# Minimum direct gap and ionisation energy of films that contain oxygen

The following table gives the minimum direct gap and ionisation energy for 7 films that contain oxygen. Every entry is the result of an HSE06 calculation performed with VASP 6.6.1. The atomic positions and cell shapes are those obtained by an earlier relaxation with LDA.

| crystal | crystal structure | film | minimum direct gap (eV) | ionisation energy (eV) |
|---|---|---|---|---|
| SiO2(001) | P4_12_12 | 6.9 Å | 5.40 | 9.15 |
| GeO2(0001) | P3_121 | 5.6 Å | 3.71 | 9.09 |
| TiO2(001) | I4_1/amd | 14.2 Å | 3.19 | 7.09 |
| Hf3Ti2O10(100) | – | 9 Å, Ti at the surface | 3.13 | 6.71 |
| BaBiClO2(100) | Cmcm | 11.6 Å | 3.05 | 6.77 |
| BaSrCuBrO2(11-20) | R3m | 6.1 Å | 2.68 | 4.04 |
| ScInCu2O4(010) | C2/m | 4.8 Å | 1.87 | 4.91 |

There is a tendency, though not a strict one, for the ionisation energy to increase with the minimum direct gap. Consider Hf3Ti2O10(100) and BaBiClO2(100). The minimum direct gap is 3.13 eV for Hf3Ti2O10(100) and 3.05 eV for BaBiClO2(100), so Hf3Ti2O10(100) has the larger minimum direct gap. Its ionisation energy, however, is lower: 6.71 eV, as against 6.77 eV. No crystal in the table exceeds SiO2(001) in minimum direct gap (5.40 eV), and none falls below ScInCu2O4(010) (1.87 eV).